Here we list elastic constant C12, volume per atom and Young's modulus for 9 crystals of space group P-6m2. The calculations used r2SCAN and were run in the unnamed code.

| crystal | C12 (GPa) | volume per atom (Å³) | Young's modulus (GPa) |
|---|---|---|---|
| SrMgSi | 34.03 | 28.0 | 63.4 |
| Y2Sc2Si3 | 64.66 | 25.4 | 68.2 |
| NbMoSiC | 159.82 | 13.3 | 294.7 |
| TiNbCo6 | 174.70 | 11.4 | 319.4 |
| VMo3N4 | 177.37 | 9.7 | 522.2 |
| CrMoCN | 177.57 | 9.1 | 613.2 |
| LaScIn2O6 | 179.18 | 14.7 | 60.6 |
| HfNb2VN4 | 180.73 | 10.4 | 466.5 |
| NbCo6Mo | 187.98 | 11.4 | 360.9 |

The table shows a trend. Where the Young's modulus is higher, the volume per atom is mostly smaller. One exception is SrMgSi. It has a higher Young's modulus than LaScIn2O6 (63.4 GPa against 60.6 GPa), but its volume per atom is larger (28.0 Å³ against 14.7 Å³). CrMoCN has the highest Young's modulus in the table, 613.2 GPa. LaScIn2O6 has the lowest Young's modulus, 60.6 GPa.